**Table of c-axis product of resistivity and mean free path, density, basal-plane Drude plasma energy and lattice parameter a: crystals of space group P4/nmm that contain palladium**

Below are the c-axis product of resistivity and mean free path, density, basal-plane Drude plasma energy and lattice parameter a of 6 crystals of space group P4/nmm that contain palladium, all calculated in VASP at the PBE level.

<table>
<tr><th>crystal</th><th>c-axis product of resistivity and mean free path (×10⁻¹⁶ Ω m²)</th><th>density (g/cm³)</th><th>basal-plane Drude plasma energy (eV)</th><th>a (Å)</th></tr>
<tr><td>PdMoGe</td><td>18.713</td><td>9.41</td><td>6.25</td><td>3.798</td></tr>
<tr><td>TiPdGe</td><td>25.828</td><td>7.73</td><td>6.72</td><td>3.806</td></tr>
<tr><td>CuPd</td><td>11.881</td><td>10.32</td><td>6.62</td><td>2.761</td></tr>
<tr><td>PdIrGe</td><td>13.052</td><td>12.79</td><td>4.68</td><td>3.901</td></tr>
<tr><td>TaPd</td><td>19.058</td><td>14.28</td><td>5.26</td><td>3.313</td></tr>
<tr><td>NiPd</td><td>9.867</td><td>10.38</td><td>5.96</td><td>2.707</td></tr>
</table>

The basal-plane Drude plasma energy is highest for TiPdGe, at 6.72 eV, and lowest for PdIrGe, at 4.68 eV. In most pairs of crystals, the one with the higher density has the lower basal-plane Drude plasma energy. CuPd goes against this: its density is higher than that of PdMoGe (10.32 g/cm³ against 9.41 g/cm³), yet its basal-plane Drude plasma energy is higher (6.62 eV against 6.25 eV).